**Calculation results for crystals that contain aluminium, minimum direct gap and effective electron mass**

Calculations with LDA in CP2K 2026.2 gave the minimum direct gap and effective electron mass of 15 crystals that contain aluminium. These values are collected in the table. The crystal structures were relaxed beforehand with PBE. Mean atomic mass depends only on the formula. It is not a result of the calculations.

| crystal | structure | mean atomic mass (u) | minimum direct gap (eV) | electron mass (mₑ) |
|---|---|---|---|---|
| Al2GaIn4P7 | R3m | 57.1 | 0.523 | 0.1 |
| AlGaInN3 | P3m1 | 42.3 | 0.744 | 0.1 |
| Al3In4BN8 | Cm | 41.4 | 0.759 | 0.2 |
| ScAl3In4N8 | Cm | 43.6 | 0.993 | 0.2 |
| AlInCdO4 | Imma | 45.5 | 1.276 | 0.2 |
| AlInO3 | R32 | 38.0 | 2.456 | 0.2 |
| Al2GaN3 | P3m1 | 27.6 | 2.780 | 0.3 |
| ScAlBi2O6 | R3 | 58.6 | 3.233 | 1.0 |
| Sc2AlInO6 | R3 | 32.8 | 3.308 | 0.5 |
| CaLaAlO4 | I4mm | 38.6 | 3.320 | 0.6 |
| AlGaO3 | R-3 | 28.9 | 3.759 | 0.3 |
| ScAlGa2O6 | R3 | 30.7 | 3.771 | 0.4 |
| YAlO3 | R32 | 32.8 | 4.065 | 0.5 |
| RbAlSiO4 | P6_3 | 29.2 | 4.306 | 0.5 |
| AlH3O3 | P2_12_12_1 | 11.1 | 5.698 | 0.4 |

The minimum direct gap is largest for AlH3O3 and smallest for Al2GaIn4P7. The values are 5.698 eV and 0.523 eV. Where the effective electron mass is larger, the minimum direct gap is mostly larger too.

Check ScAlBi2O6 and AlH3O3 for yourself. ScAlBi2O6 has the larger effective electron mass (1.0 mₑ, against 0.4 mₑ for AlH3O3), yet its minimum direct gap (3.233 eV) is smaller than that of AlH3O3 (5.698 eV). The crystals that contain indium number 7. They have a mean minimum direct gap of 1.437 eV. For the rest it is 3.867 eV.